For 13 crystals that contain oxygen, the band gaps given below were calculated with PBEsol in ABINIT. The mean atomic mass is independent of the calculations, being determined by the formula.

\begin{tabular}{lrrr}
\hline
crystal & structure & mean atomic mass (u) & band gap (eV) \\
\hline
ScAlO3 & C2/m & 24.0 & 4.188 \\
ZrTi3O8 & Pm & 30.2 & 2.971 \\
Mg3CdO4 & Pm-3m & 31.2 & 1.108 \\
Mg3SnO4 & Pm-3m & 32.0 & 0.000 \\
Li2NbAgO4 & P-6m2 & 34.8 & 0.000 \\
CuO & P4\_2/mmc & 39.8 & 0.000 \\
Y2AlGa3In2O12 & R3 & 41.8 & 2.642 \\
BaSiO3 & Amm2 & 42.7 & 3.034 \\
Zr2HfTiO8 & P2 & 44.7 & 2.986 \\
ScTaO4 & Cmmm & 48.3 & 2.651 \\
KLaSn2O6 & P4/mmm & 51.1 & 1.450 \\
Lu2ScAlO6 & I4/m & 51.8 & 3.616 \\
WSn3O8 & Immm & 55.7 & 0.000 \\
\hline
\end{tabular}

The mean atomic mass and the band gap show no clear relation in this table. A mean band gap of 3.485 eV is found for the 3 crystals that contain scandium, compared with 1.419 eV for all others.

Not all of these crystals need be realizable, since calculations of this kind do not address synthesis, and some exist only on paper.